The table below lists density of states near the Fermi level and substitution energy for 13 aluminium-doped crystals, all calculated at the PBEsol level with the unnamed plane-wave code.

```
crystal   crystal structure                                                                defect  DOS within 0.4 eV of the Fermi level (states/eV per atom)  substitution energy (eV)
FeCoNi                 Imm2                                            Al-doped, cell of 27 atoms                                                      1.136                     -1.10
CaRu4Sn6              I-42m                                            Al-doped, cell of 33 atoms                                                      0.764                      0.43
Y5Si3              P6_3/mcm                                            Al-doped, cell of 32 atoms                                                      0.721                      1.36
GaFe3            Cu3Au type  Al-doped, −0.75% biaxial strain in the (001) plane, cell of 32 atoms                                                      0.659                     -0.15
Mo3Sn                 Pm-3n                                            Al-doped, cell of 32 atoms                                                      0.561                     -1.07
MgGa3Ni4               R-3m                                            Al-doped, cell of 32 atoms                                                      0.483                     -0.46
YSi2               I4_1/amd                                            Al-doped, cell of 30 atoms                                                      0.427                      0.03
BaCu3O4                Cmmm                                            Al-doped, cell of 32 atoms                                                      0.306                     -4.44
ZrTiSi4                Amm2                                            Al-doped, cell of 30 atoms                                                      0.266                      0.13
CdSnSb2                 R3m                                            Al-doped, cell of 28 atoms                                                      0.239                     -0.14
ZnSiSb2                 R3m                                            Al-doped, cell of 52 atoms                                                      0.217                     -0.74
Lu2Zn17                R-3m                                            Al-doped, cell of 38 atoms                                                      0.215                      0.09
Ge3Sn                  P3m1                                            Al-doped, cell of 36 atoms                                                      0.134                      0.02
```

The highest substitution energy in the table belongs to Al-doped Y5Si3, at 1.36 eV, and the lowest to Al-doped BaCu3O4, at -4.44 eV. Across these crystals, substitution energy does not follow density of states near the Fermi level in any obvious way. Here the defects carry no charge, and the energies assume exchange of atoms with the pure elements.